Below are mean nearest-neighbour distance, formation energy and band gap of 8 crystals that contain oxygen. They come from r2SCAN+rVV10 calculations run in the unnamed plane-wave code.

```
crystal   structure  mean nearest-neighbour distance (Å)  formation energy (eV/atom)  band gap (eV)
Ba3Zr2O7     I4/mmm                                 2.26                      −3.545          3.730
TaCrO4       I4_1md                                 1.95                      −2.880          1.951
MgSnO3          R-3                                 2.03                      −2.379          3.538
MoO3         P4/ncc                                 1.80                      −2.070          1.022
CaCo2O4        Cmcm                                 1.95                      −1.861          0.793
Re3WO12        Pmm2                                 1.80                      −1.778          0.000
LiOsO3         R-3c                                 1.90                      −1.491          0.000
Cd4Bi2O      I4/mmm                                 2.50                      −0.210          0.000
```

Sorting by the formation energy roughly sorts the crystals by the band gap in reverse. One exception involves MgSnO3 and TaCrO4. Of the two, MgSnO3 has the higher formation energy, −2.379 eV/atom to −2.880 eV/atom. Its band gap, at 3.538 eV, is larger than the 1.951 eV of TaCrO4. Cd4Bi2O has the highest formation energy in the table, at −0.210 eV/atom. Ba3Zr2O7 has the lowest, at −3.545 eV/atom.